**Notes on densities of states near the Fermi level of crystals of space group Amm2 that contain silicon**

I used SIESTA 5.4.2 with PBEsol to calculate the densities of states near the Fermi level of the 9 crystals of space group Amm2 that contain silicon in this table. I did not relax the structures with the method used for these numbers. They were relaxed with PBE first. The mean atomic mass in the table is not a calculated result. It follows from the formula.

```
crystal      mean atomic mass (u)  DOS within 0.2 eV of the Fermi level (states/eV per atom)
Pd4Pt2Si2Ge                   105                                                       0.21
ZrTiSi4                        42                                                       0.24
Ni3Pd2PtSi3                    74                                                       0.25
Zn3Pt3SiSn                    116                                                       0.36
TiNbSi4                        42                                                       0.44
HfCoSi4                        58                                                       0.53
TiVSi4                         35                                                       0.53
HfWSi4                         79                                                       0.57
HfTaSi                        129                                                       0.70
```

Set side by side, the densities of states near the Fermi level and mean atomic masses of these crystals show no clear pattern.